For 9 point defects in crystals that contain platinum, we report the substitution energy, change in volume per atom and distance to the site's neighbours as obtained from calculations with PET-OMat-S, run in UPET.

| crystal | crystal structure | defect | substitution energy (eV) | change in volume (%) | mean distance to neighbours (Å) |
|---|---|---|---|---|---|
| Co2PdPtSi2 | P-4m2 | In-doped, cell of 24 atoms | 1.9 | 2.0 | 2.7009 |
| MnPt3 | Cu3Au type | Pb-doped, cell of 32 atoms | 1.4 | 2.2 | 2.8732 |
| K2PtC2 | P-3m1 | Cu-doped, cell of 30 atoms | 1.3 | -0.9 | 1.8897 |
| NiPtSi | P-62m | As-doped, cell of 27 atoms | 1.2 | 1.1 | 2.5848 |
| NaPt2Se3 | P6_3mc | Sb-doped, cell of 24 atoms | 0.8 | 1.2 | 2.6297 |
| Pt2Si | I4/mmm | Ga-doped, cell of 24 atoms | 0.4 | 0.6 | 2.5457 |
| TiPt3Si4 | Pm | Zn-doped, cell of 32 atoms | 0.4 | 0.3 | 2.6886 |
| InPt5P | P4/mmm | Zn-doped, cell of 28 atoms | 0.1 | -1.2 | 2.8319 |
| Pt | fcc | Mn-doped, cell of 27 atoms | -1.7 | -0.5 | 2.7642 |

The distance to the site's neighbours ranges from 1.8897 Å for Cu-doped K2PtC2 up to 2.8732 Å for Pb-doped MnPt3. The distances to the site's neighbours do not follow the changes in volume per atom in any clear way across this set.